Computed mean nearest-neighbour distance and formation energy of crystals that contain rhenium

The table below lists mean nearest-neighbour distance and formation energy for 8 crystals that contain rhenium, all calculated with PBEsol in VASP 6.6.1.

| crystal | structure | mean nearest-neighbour distance (Å) | formation energy (eV/atom) |
|---|---|---|---|
| BaReBiSb | I4/mmm | 2.996 | -0.01 |
| Ta2Re3 | R-3m | 2.717 | -0.17 |
| NbReW | Cmme | 2.699 | -0.06 |
| Re2Si | P6_3/mmc | 2.520 | 0.23 |
| Ga3Re | P4_2/mnm | 2.489 | -0.08 |
| ReSi | P2_13 | 2.398 | -0.35 |
| ReWO6 | P4/mbm | 1.888 | -1.92 |
| CrReO6 | P4mm | 1.746 | -1.58 |

Looking at the formation energy, Re2Si sits at the top with 0.23 eV/atom, while ReWO6 is at the bottom with -1.92 eV/atom. The mean nearest-neighbour distance and the formation energy tend to go up together: where the mean nearest-neighbour distance is larger, the formation energy is mostly higher as well. The tendency does not hold for Ta2Re3 and Re2Si. The mean nearest-neighbour distance is 2.717 Å for Ta2Re3 and 2.520 Å for Re2Si, while the formation energy is -0.17 eV/atom and 0.23 eV/atom respectively, so the formation energy of Ta2Re3 is lower.